## Computed band gap and effective hole mass for a set of crystals of space group Amm2

Here we compare 6 crystals of space group Amm2 in terms of their band gap and effective hole mass. The values were computed with LDA, using CP2K. All structures were first relaxed with PBE and then used as they were. Unlike the other columns, the mean atomic mass is not calculated but read off from the formula.

\begin{tabular}{lrrr}
\hline
crystal & mean atomic mass (u) & band gap (eV) & hole mass (mₑ) \\
\hline
KScTi2O6 & 27.6 & 2.4 & 1.7 \\
RbLaZr2O6 & 50.3 & 3.0 & 1.4 \\
NaLaZr2O6 & 44.0 & 3.3 & 1.5 \\
ZrTiPb2O6 & 64.9 & 2.1 & 0.6 \\
KLaZr2O6 & 45.6 & 3.1 & 1.4 \\
KTi2BiO6 & 44.0 & 2.4 & 1.6 \\
\hline
\end{tabular}

The effective hole mass is largest for KScTi2O6 (1.7 mₑ) and smallest for ZrTiPb2O6 (0.6 mₑ). The effective hole mass and the mean atomic mass broadly run against each other: where the effective hole mass is larger, the mean atomic mass is usually lower. For the 3 crystals that contain potassium, the effective hole mass averages 1.6 mₑ. The other crystals in the table average 1.2 mₑ.